Calculated values of maximum atomic spin moment and work function for films that contain vanadium

The table below lists the maximum atomic spin moment and work function of 7 films that contain vanadium, as they were calculated with LDA in VASP. The atomic positions and cells had been relaxed with PBEsol before the present calculations were made.

```
crystal,crystal structure,film,max. spin moment of an atom (μB),work function (eV)
VFe(110),CsCl type,6.0 Å,0.04,4.83
V2C(11-20),CdI2 type,7.2 Å,0.44,4.00
VCo2Sn(110),Heusler,8.4 Å,0.65,4.76
VGe2(0001),P6_222,6.6 Å,0.88,4.53
HfVO4(001),P2_1,14.9 Å,1.02,3.02
VPt3(100),I4/mmm,5.8 Å,1.39,5.32
Ti4V2Ni3(111),–,"10 Å, V at the surface",1.67,4.03
```

The work function and the maximum atomic spin moment did not show any clear connection here.